Density and mean nearest-neighbour distance of crystals that contain strontium

The table below holds 10 crystals that contain strontium. Its columns give the density and mean nearest-neighbour distance. The values come from calculations with CHGNet 0.3.0+D3(BJ) in the chgnet package. The mean atomic mass follows from the formula, not from the calculations.

| crystal | density (g/cm³) | mean nearest-neighbour distance (Å) | mean atomic mass (u) |
|---|---|---|---|
| BaSrZr2O6 (Imm2) | 5.7 | 2.21 | 50 |
| SrZrO3 (I4/mcm) | 5.3 | 2.21 | 45 |
| Sr2TiSnO6 (I4/m) | 5.7 | 2.10 | 44 |
| BaSrTi2O6 (P4/mmm) | 5.6 | 2.14 | 42 |
| SrTiO3 (I4/mcm) | 5.1 | 2.10 | 37 |
| Sr2TiSnO6 (P4/mmm) | 5.7 | 2.13 | 44 |
| SrCaTi2O6 (Cmcm) | 4.6 | 2.07 | 32 |
| BaSrTi2O6 (Amm2) | 5.5 | 2.07 | 42 |
| Sr2SnPbO6 (C2/m) | 6.9 | 2.17 | 60 |
| SrHfO3 (P4/mbm) | 7.6 | 2.18 | 63 |

Of all crystals in the table, SrHfO3 has the highest density, at 7.6 g/cm³. The lowest density belongs to SrCaTi2O6, at 4.6 g/cm³. Crystals with a higher density mostly have a higher mean atomic mass as well. This is a tendency, not a strict rule. Compare BaSrTi2O6 (P4/mmm) with SrZrO3. The density of BaSrTi2O6 (P4/mmm) is higher, 5.6 g/cm³ against 5.3 g/cm³. But the mean atomic mass of BaSrTi2O6 (P4/mmm) is lower, 42 u against 45 u. Density is mean atomic mass divided by volume per atom. SrZrO3 has the heavier atoms. But its volume per atom is 14.09 Å³, compared with 12.45 Å³ for BaSrTi2O6 (P4/mmm). That larger volume makes SrZrO3 the less dense crystal. Among the crystals that contain titanium, 6 in all, the mean density is 5.4 g/cm³. Among the remaining ones it is 6.4 g/cm³.